## Computed defect formation energy, maximum shift of a host atom and outward shift of the neighbours across point defects in crystals that contain nitrogen

For 19 point defects in crystals that contain nitrogen, the defect formation energy, maximum shift of a host atom and outward shift of the neighbours were calculated with PET-OMat-S using UPET 0.3.1, and the results are collected in the following table.

<table>
<tr><th>crystal</th><th>crystal structure</th><th>defect</th><th>defect formation energy (eV)</th><th>max. shift of a host atom (Å)</th><th>mean outward shift of neighbours (Å)</th></tr>
<tr><td>Al2In2P3N</td><td>P3m1</td><td>N-on-P antisite (next to 4 Al), cell of 32 atoms</td><td>0.202</td><td>0.4</td><td>−0.3</td></tr>
<tr><td>In3SbPN</td><td>P3m1</td><td>P vacancy, cell of 23 atoms</td><td>1.495</td><td>0.3</td><td>−0.3</td></tr>
<tr><td>Al2GaInN4</td><td>P-42m</td><td>Al-on-In antisite, cell of 32 atoms</td><td>−3.219</td><td>0.2</td><td>−0.2</td></tr>
<tr><td>TiTa2N3</td><td>I4/mmm</td><td>N vacancy (next to 5 Ta and 1 Ti), cell of 29 atoms</td><td>1.189</td><td>0.3</td><td>−0.1</td></tr>
<tr><td>HfTi2CN2</td><td>I4mm</td><td>Ti-on-Hf antisite, cell of 30 atoms</td><td>0.200</td><td>0.0</td><td>0.0</td></tr>
<tr><td>Zr4CN3</td><td>C2/m</td><td>C-on-N antisite (site 2 of 2), cell of 32 atoms</td><td>2.170</td><td>0.0</td><td>0.0</td></tr>
<tr><td>Ti2CN</td><td>R-3m</td><td>N-on-C antisite, cell of 28 atoms</td><td>−1.737</td><td>0.0</td><td>0.0</td></tr>
<tr><td>HfTiN2</td><td>P4/mmm</td><td>Hf vacancy, cell of 31 atoms</td><td>3.108</td><td>0.1</td><td>0.0</td></tr>
<tr><td>GaInN2</td><td>R3m</td><td>N vacancy (next to 3 Ga and 1 In), cell of 27 atoms</td><td>1.822</td><td>0.3</td><td>0.1</td></tr>
<tr><td>ZrHf3C2N2</td><td>Pm</td><td>N vacancy (next to 4 Hf and 2 Zr), cell of 31 atoms</td><td>3.408</td><td>0.1</td><td>0.1</td></tr>
<tr><td>Sc2Al2InN5</td><td>R-3m</td><td>In vacancy, cell of 39 atoms</td><td>3.322</td><td>0.1</td><td>0.1</td></tr>
<tr><td>BN</td><td>Cmc2_1</td><td>B-on-N antisite, −3% biaxial strain in the (10-10) plane, cell of 32 atoms</td><td>10.498</td><td>0.2</td><td>0.1</td></tr>
<tr><td>Sc5GaN6</td><td>P-6m2</td><td>Sc vacancy (site 2 of 3), cell of 35 atoms</td><td>9.369</td><td>0.2</td><td>0.1</td></tr>
<tr><td>ZrHfN2</td><td>P-6m2</td><td>Zr vacancy, cell of 35 atoms</td><td>3.680</td><td>0.1</td><td>0.1</td></tr>
<tr><td>ZrHfCN</td><td>P3m1</td><td>Zr vacancy, cell of 35 atoms</td><td>6.127</td><td>0.2</td><td>0.1</td></tr>
<tr><td>Sc3GeN2</td><td>P6_3/mmc</td><td>Sc vacancy (6-fold site), cell of 35 atoms</td><td>4.463</td><td>0.2</td><td>0.2</td></tr>
<tr><td>Al3Ga3In2N8</td><td>Pm</td><td>In vacancy (site 1 of 2), cell of 31 atoms</td><td>5.234</td><td>0.2</td><td>0.2</td></tr>
<tr><td>ScAl3Ga2N6</td><td>Cm</td><td>Ga vacancy (site 1 of 2), cell of 35 atoms</td><td>7.216</td><td>0.2</td><td>0.2</td></tr>
<tr><td>AlBN2</td><td>P3m1</td><td>N vacancy (1-fold site), cell of 35 atoms</td><td>3.499</td><td>0.3</td><td>0.3</td></tr>
</table>

The defect formation energy spans from −3.219 eV for the Al-on-In antisite in Al2GaInN4 up to 10.498 eV for the B-on-N antisite in BN. Where the outward shift of the neighbours is larger, the defect formation energy is mostly higher too. Against this trend, the N vacancy in AlBN2 has a larger outward shift of the neighbours than the B-on-N antisite in BN (0.3 Å and 0.1 Å), but a defect formation energy that is lower, 3.499 eV as opposed to 10.498 eV. The 4 crystals that contain scandium have a mean defect formation energy of 6.093 eV, the others one of 2.512 eV.